### A table of density of states near the Fermi level and work function for single layers

Collected here are the density of states near the Fermi level and work function of 8 single layers, as obtained from r2SCAN calculations in the unnamed code. Structural relaxation had already been done with r2SCAN+D3(BJ), and the calculations use those structures.

| crystal | DOS within 0.2 eV of the Fermi level (states/eV per atom) | work function (eV) |
|---|---|---|
| NbMoS4 | 0.4 | 6.185 |
| NbW2S6 | 0.3 | 5.941 |
| ZrHfV2Se8 | 0.3 | 5.801 |
| TaMo4Se10 | 0.4 | 5.596 |
| HfTaNb2S8 | 0.4 | 5.579 |
| TaS2 | 0.5 | 5.108 |
| ZrHfTe2Se2 | 0.1 | 4.998 |
| CuTe | 0.3 | 4.656 |

No clear relation between work function and density of states near the Fermi level appears in this table. The work function spans from 4.656 eV for CuTe up to 6.185 eV for NbMoS4. The 3 crystals that contain niobium have a mean work function of 5.902 eV, the others one of 5.232 eV.